### Single layers and their band gap and effective hole mass

Below, the table shows the band gap and effective hole mass of 11 single layers, as we calculate them with PBEsol in FLEUR. We first relax all structures with PBE and then carry out the calculations on them.

```
crystal    band gap (eV)  hole mass (mₑ)
AlN                  3.0            1.48
GaN                  2.2            1.21
AsI3                 2.2            0.85
BN                   4.6            0.63
ZrTiPt2S8            0.6            0.61
ZrTiPtS6             0.9            0.43
HfS2                 1.2            0.25
ZrHf2TiS8            0.6            0.22
ZrHfTiS6             0.7            0.21
ZrSeS                0.7            0.20
HfTiS4               0.4            0.19
```

The effective hole mass ranges from 0.19 mₑ for HfTiS4 up to 1.48 mₑ for AlN. Crystals with a larger band gap tend to have a larger effective hole mass as well. The trend breaks for BN and GaN. Although the band gap of BN is larger (4.6 eV, compared with 2.2 eV for GaN), the effective hole mass of BN is smaller (0.63 mₑ, compared with 1.21 mₑ). Averaged over the 7 crystals that contain sulfur, the effective hole mass is 0.30 mₑ. For the remaining crystals, the mean is 1.04 mₑ.